For 7 films with (10-10) faces, the surface energy and mean nearest-neighbour distance were calculated with PBE in Quantum ESPRESSO 7.5, and the results are collected below.

| crystal | crystal structure | film | surface energy (J/m²) | mean nearest-neighbour distance (Å) |
|---|---|---|---|---|
| CdTe(10-10) | wurtzite | 12.1 Å | 0.181 | 2.820 |
| In3Ag2(10-10) | P-3m1 | 8.3 Å | 0.525 | 2.862 |
| YAlPd(10-10) | P-62m | 12.4 Å | 1.370 | 2.742 |
| TaNbN2(10-10) | P-3m1 | 10.1 Å | 1.552 | 2.105 |
| AlN(10-10) | wurtzite | 5.4 Å | 1.963 | 1.802 |
| RuRe(10-10) | P-3m1 | 4.8 Å | 2.883 | 2.618 |
| Ta2NbN3(10-10) | P-62m | 17.7 Å | 3.111 | 2.192 |

- The mean nearest-neighbour distance and the surface energy largely run against each other: a larger mean nearest-neighbour distance usually comes with a lower surface energy.
- Not every pair fits, however. Compared with TaNbN2(10-10), RuRe(10-10) has the larger mean nearest-neighbour distance, 2.618 Å against 2.105 Å, and still its surface energy of 2.883 J/m² is higher than the 1.552 J/m² of TaNbN2(10-10).
- Ta2NbN3(10-10) and AlN(10-10) also go against the tendency. With 2.192 Å for Ta2NbN3(10-10) and 1.802 Å for AlN(10-10), Ta2NbN3(10-10) has the larger mean nearest-neighbour distance, and yet its surface energy of 3.111 J/m² is higher than that of AlN(10-10) at 1.963 J/m².
- At 3.111 J/m², the surface energy of Ta2NbN3(10-10) is the highest in the table. At the other end stands CdTe(10-10), whose surface energy of 0.181 J/m² is the lowest.